Crystals that contain scandium: band gaps

Below are 9 crystals that contain scandium with their band gaps. The values come from PBE calculations run in GPAW. No calculation lies behind the mean atomic mass. It follows directly from the formula.

| crystal | band gap (eV) | mean atomic mass (u) |
|---|---|---|
| Sc2TaNbO8 (Cmmm) | 2.232 | 41.0 |
| Sc2GaInO6 (Cm) | 3.197 | 37.0 |
| KScTi2O6 (Pmm2) | 3.001 | 27.6 |
| ScBiTeO2 (I4mm) | 0.586 | 82.7 |
| ScAl2InN4 (Cmmm) | 1.752 | 33.7 |
| ScP (rock salt) | 0.000 | 38.0 |
| BaScSiH (P-6m2) | 0.000 | 52.8 |
| ScZnSi (P-6m2) | 0.000 | 46.1 |
| Sc3Al2BN6 (P3m1) | 2.721 | 23.6 |

In most pairs of crystals, the one with the larger band gap has the lower mean atomic mass. Not every crystal fits. Sc2GaInO6 has the larger band gap (3.197 eV, against 2.721 eV for Sc3Al2BN6) but the higher mean atomic mass (37.0 u, against 23.6 u). ScBiTeO2 and ScP form a further exception. For ScBiTeO2 the band gap is 0.586 eV and for ScP it is 0.000 eV, so ScBiTeO2 has the larger band gap. Even so, the mean atomic mass of ScBiTeO2, 82.7 u, is higher than that of ScP, 38.0 u. Taken as a group, the 4 crystals that contain oxygen have a mean band gap of 2.254 eV. The remaining crystals have a mean of 0.895 eV.